Transverse speed of sound, longitudinal speed of sound and mean nearest-neighbour distance of crystals that contain calcium from calculation

The table lists 13 crystals that contain calcium with their transverse speed of sound, longitudinal speed of sound and mean nearest-neighbour distance, calculated with SevenNet-0 in SevenNet.

| crystal | structure | transverse speed of sound (km/s) | longitudinal speed of sound (km/s) | mean nearest-neighbour distance (Å) |
|---|---|---|---|---|
| Ca2TeO5 | C2/c | 3.30 | 5.86 | 2.0456 |
| Ca6GeSnO2 | Fm-3m | 3.03 | 5.29 | 2.5943 |
| Ba3SrCa2O6 | P-62m | 2.41 | 4.72 | 2.5758 |
| Ca4Li5Al3 | P2/m | 2.79 | 5.20 | 3.0284 |
| CaCuSe2 | P4/mmm | 1.44 | 3.65 | 2.6037 |
| CaCuSi | P-62m | 2.74 | 5.41 | 2.7121 |
| SrCaInPd2 | Cc | 1.50 | 3.38 | 2.9074 |
| Ca3BPO3 | P6_3/mmc | 3.71 | 6.37 | 1.9691 |
| Ca3GeP | Pm-3m | 3.08 | 5.46 | 2.9142 |
| Ca6SnPbO2 | Fm-3m | 2.54 | 4.47 | 2.6314 |
| BaCaSn2O6 | P4/mmm | 3.47 | 6.23 | 2.2212 |
| CaPd | CsCl type | 1.82 | 3.84 | 3.0599 |
| Ba2CaNb4PbO12 | I4/mmm | 3.03 | 6.19 | 2.2183 |

The longitudinal speed of sound ranges from 3.38 km/s for SrCaInPd2 to 6.37 km/s for Ca3BPO3. The longitudinal speed of sound and the transverse speed of sound tend to rise together: a higher longitudinal speed of sound usually means a higher transverse speed of sound. Ba2CaNb4PbO12 and Ca3GeP go against this tendency: Ba2CaNb4PbO12 has the higher longitudinal speed of sound (6.19 km/s against 5.46 km/s), yet its transverse speed of sound, 3.03 km/s, is lower than that of Ca3GeP, 3.08 km/s. Some of the crystals here exist only on paper. Calculations of this type do not decide whether they can be made.